Sheets that contain sulfur: interlayer binding energy and layer spacing

Set out below are the interlayer binding energy and layer spacing of 14 sheets that contain sulfur. Every value was calculated with VASP, using PBE+D3(BJ).

| crystal | form | binding energy of the two layers (J/m²) | layer spacing (Å) |
|---|---|---|---|
| In2S3 | parallel, S over a deeper S | 0.34 | 8.83 |
| MoTeS | parallel, Te over S | 0.37 | 7.07 |
| VS2 | parallel, S over a hollow | 0.56 | 5.79 |
| HfSeS | parallel, S over Hf | 0.35 | 6.10 |
| BeSiCS | parallel, S over Be | 0.48 | 5.75 |
| GaSbSe2S | turned 180°, Se over S | 0.23 | 9.87 |
| WS2 | turned 180°, S over W | 0.53 | 6.08 |
| TaS2 | turned 180°, S over Ta | 0.50 | 6.03 |
| SiSnCS | parallel, Sn over Sn | 0.32 | 7.26 |
| BiSbS3 | turned 180°, S over Bi | 0.34 | 9.22 |
| GaInS2 | turned 180°, S over a hollow | 0.28 | 7.88 |
| InS | parallel, S over a hollow | 0.29 | 8.07 |
| PtSeS | turned 180°, Se over Se | 0.50 | 5.20 |
| GaS | parallel, S over Ga | 0.29 | 7.70 |

A higher interlayer binding energy tends to go with a smaller layer spacing in this table. The tendency does not hold for In2S3 and GaS. Although the interlayer binding energy of In2S3 is higher (0.34 J/m² as against 0.29 J/m²), its layer spacing of 8.83 Å is larger than the 7.70 Å of GaS. A similar departure is seen for WS2 relative to BeSiCS: with an interlayer binding energy of 0.53 J/m² against 0.48 J/m², WS2 has the higher value, and yet its layer spacing is larger, 6.08 Å compared with 5.75 Å for BeSiCS.